## Computed maximum atomic spin moments for a set of crystals of space group R3

For 11 crystals of space group R3, the maximum atomic spin moments were calculated with rSCAN. The program used was VASP. The table below shows the results. The crystal structures were relaxed beforehand with a different method, PBEsol. Unlike the other columns, the mean atomic mass is fixed by the formula and needs no calculation.

| crystal | mean atomic mass (u) | max. spin moment of an atom (μB) |
|---|---|---|
| AlFeBi2Se6 | 97 | 3.667 |
| TaCr2AlSe6 | 79 | 2.882 |
| LaRuBi2O6 | 75 | 0.791 |
| Cr2AlSbSe6 | 73 | 3.095 |
| AlFeBi2S6 | 69 | 3.727 |
| ScRuBi2O6 | 66 | 0.776 |
| VCr2AlSe6 | 66 | 3.125 |
| AlFeBi2O6 | 60 | 4.092 |
| Fe2RuBiO6 | 52 | 3.890 |
| ScFe2BiO6 | 46 | 3.949 |
| MnCoSn2O6 | 45 | 4.500 |

The table shows a tendency for the mean atomic mass to decrease as the maximum atomic spin moment increases. Some crystals do not fit this tendency. Compare AlFeBi2Se6 and ScRuBi2O6. AlFeBi2Se6 has the larger maximum atomic spin moment, 3.667 μB against 0.776 μB. Its mean atomic mass, however, is higher: 97 u against 66 u. Consider the series AlFeBi2O6 4.092 μB, AlFeBi2S6 3.727 μB, AlFeBi2Se6 3.667 μB. One element is replaced by the next one down the same group, and each time the maximum atomic spin moment decreases.